The table lists 6 sheets that contain sulfur. For each one it gives the electron affinity and ionisation energy. All values were calculated with optB88-vdW in CP2K 2026.2. The structures themselves were not relaxed here. That was done before, with r2SCAN+D3(BJ).

```
crystal             form  electron affinity (eV)  ionisation energy (eV)
WMoSe2S2        3 layers                   4.229                   5.265
ZrHf2Se4S2  single layer                   5.265                   6.106
ZrHfSn2S8   single layer                   5.596                   6.953
Sb2S2O          2 layers                   3.829                   5.428
HfS2            2 layers                   5.394                   6.736
ZrHf2Te2S4      2 layers                   5.202                   5.703
```

ZrHfSn2S8 has the highest ionisation energy in the table, at 6.953 eV. WMoSe2S2 has the lowest, at 5.265 eV. There is a clear trend. A larger electron affinity tends to come with a higher ionisation energy. A few crystals may break it. WMoSe2S2 and Sb2S2O go against the trend. The electron affinity is 4.229 eV for WMoSe2S2 and 3.829 eV for Sb2S2O. But the ionisation energy is 5.265 eV for WMoSe2S2 and 5.428 eV for Sb2S2O, so it is lower for WMoSe2S2.